The volume per atom, density and band gap reported here for 8 crystals of space group R3m that contain nitrogen are calculated values. I obtained them with PBE, as implemented in VASP, and list them in the table. The mean atomic mass follows from the formula and does not depend on the calculations.

| crystal | volume per atom (Å³) | density (g/cm³) | band gap (eV) | mean atomic mass (u) |
|---|---|---|---|---|
| HfTi3NbN5 | 10.277 | 7.837 | 0.00 | 48.5 |
| HfTi3TaN5 | 10.291 | 9.247 | 0.00 | 57.3 |
| NaNO3 | 12.910 | 2.187 | 2.59 | 17.0 |
| Al4As3N | 20.067 | 3.586 | 0.00 | 43.3 |
| TiGe2N4 | 10.623 | 5.564 | 1.38 | 35.6 |
| HfTi3VN5 | 9.858 | 7.463 | 0.00 | 44.3 |
| Y2Sc2AlN5 | 12.187 | 4.970 | 0.18 | 36.5 |
| Sc3AlGaN5 | 10.568 | 4.739 | 0.73 | 30.2 |

Averaged over the 3 crystals that contain hafnium, the band gap is 0.00 eV. For the other crystals the mean is 0.98 eV. I observe a general tendency for the band gap to be smaller in crystals whose mean atomic mass is higher, with some exceptions. An exception is TiGe2N4: its mean atomic mass of 35.6 u is higher than that of Sc3AlGaN5 (30.2 u), but its band gap is larger, 1.38 eV compared with 0.73 eV.